### Minimum direct gaps computed for crystals of three elements

The table lists the minimum direct gaps of 10 crystals of three elements, calculated with mBJ in VASP. The geometries used here come from earlier relaxations with r2SCAN. No calculation is needed for the mean atomic mass, since the formula determines it.

```
crystal                    minimum direct gap (eV)  mean atomic mass (u)
Al2TeSe4 (I4/m)                               2.19                    71
LaAlO3 (cubic perovskite)                     4.22                    43
PbZrO3 (P4mm)                                 3.74                    69
Sr2SnO4 (I4/mmm)                              4.79                    51
SrMoS4 (I4_1/a)                               1.21                    52
In2TeS (Fmmm)                                 0.39                    97
ScNbO4 (P-4m2)                                2.98                    34
BSbO4 (P3_121)                                4.55                    33
Zn3BeTe4 (P-43m)                              2.75                    89
LiAlS2 (I-42d)                                4.93                    25
```

The minimum direct gap is largest for LiAlS2, at 4.93 eV, and smallest for In2TeS, at 0.39 eV. There is a tendency for the mean atomic mass to be lower when the minimum direct gap is larger.

Sr2SnO4 and ScNbO4 run counter to this tendency. The minimum direct gap of Sr2SnO4 (4.79 eV) exceeds that of ScNbO4 (2.98 eV), whereas the mean atomic mass of Sr2SnO4 (51 u) is higher than that of ScNbO4 (34 u). Averaged over the 3 crystals that contain tellurium, the minimum direct gap is 1.78 eV. For the rest it is 3.77 eV.